# Young's modulus and electron–phonon coupling constant of crystals of space group P3m1

This table holds calculated Young's modulus and electron–phonon coupling constant of 9 crystals of space group P3m1. Method: PBEsol, program: unnamed code.

```
crystal     Young's modulus (GPa)  electron–phonon coupling λ
TaNbSi2C4                     216                       0.961
ZrHf2VN4                      367                       0.695
NbW2CN2                       556                       0.514
TaMo2SiC4                     159                       0.472
HfAl2W3C2                     310                       0.383
TaWC                          433                       0.326
In2Ni2Au                      117                       0.278
TiAl2Mo3C2                    314                       0.277
Ta3VCN3                       550                       0.270
```

Young's modulus ranges from 117 GPa for In2Ni2Au to 556 GPa for NbW2CN2. The Young's modulus does not follow the electron–phonon coupling constant in any clear way here.